### Crystals of space group Cmmm that contain silicon: computed formation energy, volume per atom and density

For 12 crystals of space group Cmmm that contain silicon, formation energy, volume per atom and density were calculated with LDA in GPAW. The table sums up what came out. Unlike the other columns, mean atomic mass follows from the chemical formula alone.

```
crystal	formation energy (eV/atom)	volume per atom (Å³)	mean atomic mass (u)	density (g/cm³)
TiSiO4	-3.173	8.95	23	4.33
ZrSiO4	-3.250	10.03	31	5.06
SnSiO4	-2.431	9.69	35	6.02
TiSi	-0.621	13.79	38	4.57
Co3NiSi8	-0.597	12.36	38	5.15
Ti4Si3Ge	-0.595	14.15	44	5.11
HfSiO4	-3.278	9.97	45	7.51
NiPd3Si8	-0.313	14.90	50	5.60
ZrSi	-0.649	17.06	60	5.81
ZrHfNi4Si4	-0.878	13.02	62	7.86
TiTaSi2	-0.447	14.57	71	8.12
WSi	0.133	13.99	106	12.58
```

Of all the crystals listed, ZrSi has the largest volume per atom (17.06 Å³) and TiSiO4 the smallest (8.95 Å³). In most cases a larger volume per atom goes along with a higher formation energy.

ZrSi and WSi are a case where it does not hold. ZrSi has 17.06 Å³ for volume per atom and WSi has 13.99 Å³, yet the formation energy of ZrSi is lower, at −0.649 eV/atom against 0.133 eV/atom. For volume per atom, the mean is 9.66 Å³ across the 4 crystals that contain oxygen and 14.23 Å³ across the others.